### Calculated outward shift of the neighbours and maximum shift of a host atom, point defects in crystals that contain carbon

Below are outward shift of the neighbours and maximum shift of a host atom for 11 point defects in crystals that contain carbon. All numbers come from our own PBEsol calculations in the unnamed plane-wave code.

```
crystal,crystal structure,defect,mean outward shift of neighbours (Å),max. shift of a host atom (Å)
ZrTa5C6,P-3m1,"Zr vacancy, cell of 47 atoms",0.0,0.065
SiC,P6_3mc,"Si vacancy (site 1 of 3), cell of 47 atoms",0.3,0.321
Hf4TiC5,R-3m,"C vacancy (site 2 of 3), cell of 39 atoms",0.1,0.073
Ti6AlInC2,P4/mmm,"Ti vacancy (site 2 of 3), cell of 29 atoms",0.0,0.089
Zr3CN,R-3,"C-on-N antisite, cell of 30 atoms",0.0,0.030
Ti3SiC2,P6_3/mmc,"Ti vacancy (6-fold site), cell of 47 atoms",0.1,0.078
Ti3MoSi2C6,C2,"Si vacancy, cell of 35 atoms",0.3,0.354
TiTaNb2C4,P2/m,"Nb-on-Ti antisite, cell of 32 atoms",0.0,0.028
Si2GeSnC2,I-4m2,"Ge-on-Si antisite, cell of 30 atoms",0.1,0.090
HfTa4C5,C2/m,"C vacancy (next to 2 Hf and 4 Ta), cell of 29 atoms",0.1,0.106
Si3Ge4C,R3m,"Si-on-C antisite, cell of 32 atoms",0.3,0.292
```

- We see a general tendency for a larger outward shift of the neighbours to go with a larger maximum shift of a host atom.
- Compare the C vacancy in Hf4TiC5 with the Ti vacancy in Ti6AlInC2: the outward shift of the neighbours of the C vacancy in Hf4TiC5 is larger (0.1 Å against 0.0 Å), and still its maximum shift of a host atom is smaller, at 0.073 Å against 0.089 Å.
- We split the table: 5 crystals contain silicon and average 0.227 Å for the maximum shift of a host atom, the remaining ones 0.065 Å.